Below are 14 crystals of two elements. For each, the table gives minimum direct gap and minimum optical phonon frequency, calculated with r2SCAN in GPAW 26.7.0.

| crystal | structure | minimum direct gap (eV) | min. optical phonon at Γ (cm⁻¹) |
|---|---|---|---|
| GeC | P6_3mc | 3.523 | 123.0 |
| PtP2 | C2/c | 0.494 | 103.1 |
| SiGe3 | P2_1/m | 0.275 | 60.1 |
| Mg2Pb | antifluorite | 0.744 | 177.2 |
| Mg3Sb2 | P-3m1 | 1.789 | 77.9 |
| Si7Ge | Pm | 0.602 | 90.5 |
| PtS | P4_2/mmc | 0.700 | 107.8 |
| CrSi2 | P6_222 | 0.789 | 209.3 |
| Si3Sn | P3m1 | 0.377 | 74.0 |
| BAs | wurtzite | 2.452 | 138.8 |
| Si7Sn | I-42m | 0.831 | 116.3 |
| Mg3P2 | P-3m1 | 2.572 | 154.1 |
| FeTe2 | Pnnm | 0.917 | 116.6 |
| BN | wurtzite | 9.002 | 486.8 |

Crystals with a higher minimum optical phonon frequency mostly have a larger minimum direct gap as well. The trend is not strict. Not every crystal fits. Mg2Pb has a higher minimum optical phonon frequency than Mg3Sb2 (177.2 cm⁻¹ against 77.9 cm⁻¹), but a smaller minimum direct gap (0.744 eV against 1.789 eV). At the top of the range is BN, with the highest minimum optical phonon frequency: 486.8 cm⁻¹. At the bottom is SiGe3, with 60.1 cm⁻¹.